Here are 7 crystals that contain tin together with their minimum direct gap and effective electron mass. These values are calculated, not measured: the method is rSCAN, and the program is GPAW. All crystal structures were first relaxed with r2SCAN, and the calculations were then done on those structures. The mean atomic mass is not a result of the calculations. It follows directly from the chemical formula.

| crystal | structure | mean atomic mass (u) | minimum direct gap (eV) | electron mass (mₑ) |
|---|---|---|---|---|
| GeSnSeS | R3m | 76 | 0.43 | 0.277 |
| KSnAs | P6_3mc | 78 | 0.66 | 0.111 |
| Ge3Sn3N8 | P-6 | 49 | 1.17 | 0.177 |
| Si2GeSnO8 | Imm2 | 31 | 3.43 | 0.328 |
| KSnSb | P6_3mc | 93 | 0.53 | 0.097 |
| SnPbO3 | P4mm | 75 | 2.93 | 0.277 |
| Si2SnCO8 | C2 | 26 | 3.75 | 0.650 |

- The effective electron mass ranges from 0.097 mₑ for KSnSb up to 0.650 mₑ for Si2SnCO8.
- Here the two properties run against each other: where the mean atomic mass is higher, the effective electron mass is usually smaller.
- A departure from this is found for GeSnSeS and Ge3Sn3N8. Although the mean atomic mass of GeSnSeS is higher (76 u versus 49 u), its effective electron mass is larger (0.277 mₑ versus 0.177 mₑ).
- Among the crystals, 3 contain oxygen. Their effective electron mass averages 0.418 mₑ, and that of the other crystals averages 0.166 mₑ.